Calculated electron affinity and ionisation energy for films that contain tin

The electron affinity and ionisation energy shown for these 7 films that contain tin come from rev-vdW-DF2 calculations run in VASP. The crystal structures were relaxed with r2SCAN beforehand.

| crystal | crystal structure | film | electron affinity (eV) | ionisation energy (eV) |
|---|---|---|---|---|
| SrSnS2(010) | P2_1/c | 17.5 Å | 2.54 | 4.132 |
| Si2Ge3Sn(11-20) | P3m1 | 8.1 Å, H-capped | 3.54 | 4.673 |
| ThPdSn(110) | half-Heusler | 14.2 Å | 3.66 | 3.693 |
| Si3GeSn2(11-20) | P3m1 | 8.2 Å, H-capped | 3.67 | 4.665 |
| Si3Sn(100) | C2/m | 13.2 Å, H-capped | 3.94 | 4.826 |
| SnSiO4(010) | Cmmm | 16.1 Å | 5.76 | 7.343 |
| GeSnO4(010) | Cmmm | 6.6 Å | 6.49 | 7.882 |

As a rule, the ionisation energy is higher where the electron affinity is larger, with some exceptions. Compared with SrSnS2(010), ThPdSn(110) has the larger electron affinity (3.66 eV against 2.54 eV) and still the lower ionisation energy (3.693 eV against 4.132 eV).